# Computed degree of spin polarisation near the Fermi level, net spin moment per atom and density of states near the Fermi level for crystals that contain manganese

In GPAW, with MS2, the degree of spin polarisation near the Fermi level, net spin moment per atom and density of states near the Fermi level were calculated for 8 crystals that contain manganese, and the table reports the results. Relaxation of the crystal structures had been done beforehand with PBE. From the formula alone follows the mean atomic mass, which is therefore not a calculated quantity.

```
crystal	structure	degree of spin polarisation (%)	net moment per atom (μB)	mean atomic mass (u)	DOS within 0.2 eV of the Fermi level (states/eV per atom)
MnRh	CsCl type	78	2.05	78.9	0.7
MnP	Pnma	54	0.73	43.0	0.4
MnFe	CsCl type	50	1.55	55.4	0.9
LaMn2Si2	I4/mmm	35	0.80	61.0	0.6
MnAuP	P-62m	26	1.45	94.3	0.6
MnNi2Ge	Heusler	21	1.04	61.2	0.6
MnNiP	P-62m	20	0.86	48.2	0.6
MnCrB8	P2/m	1	0.07	19.3	0.1
```

Where the density of states near the Fermi level is higher, the net spin moment per atom is usually larger too. The tendency does not hold for MnFe and MnRh. Of the two, MnFe has the higher density of states near the Fermi level (0.9 states/eV per atom against 0.7 states/eV per atom), while its net spin moment per atom is smaller: 1.55 μB against 2.05 μB. At 2.05 μB, the net spin moment per atom of MnRh is the largest in the set. That of MnCrB8, 0.07 μB, is the smallest.